This table summarizes calculated values of formation energy and net spin moment per atom for 14 crystals that contain platinum. Each value comes from PBEsol, as implemented in GPAW 26.7.0.

| crystal | structure | formation energy (eV/atom) | net moment per atom (μB) |
|---|---|---|---|
| YFeNiPt3 | P-6m2 | -0.51 | 0.458 |
| Fe2CoPtB2 | Cm | -0.21 | 0.907 |
| Co3Pt4Sn4 | P3m1 | -0.19 | 0.046 |
| MnCoNiPt | Pmmm | -0.11 | 1.085 |
| MnNi3PdPt3 | P4mm | -0.09 | 0.678 |
| Fe2CoPt | Pmm2 | -0.07 | 1.816 |
| Mn2Co3Pt3 | Pmm2 | -0.07 | 1.299 |
| Co6NiPt | P-6m2 | -0.03 | 1.366 |
| Mn2FeCoNi2Pt2 | P4mm | -0.03 | 1.679 |
| Fe2Co3Pt3 | R-3m | 0.01 | 1.516 |
| Ni4Cu5Pt | P4/mmm | 0.06 | 0.114 |
| Co3Pt2 | P-3m1 | 0.08 | 1.081 |
| Fe8Ni3Pt | P-3m1 | 0.08 | 1.911 |
| Mn2CdPtSb2 | Cm | 0.15 | 0.000 |

At one end of the range stands Mn2CdPtSb2, with a formation energy of 0.15 eV/atom, and at the other YFeNiPt3, with -0.51 eV/atom. There is no evident connection here between the net spin moment per atom and the formation energy. The calculations leave open whether all of these crystals can be made. Several exist, so far, only on paper.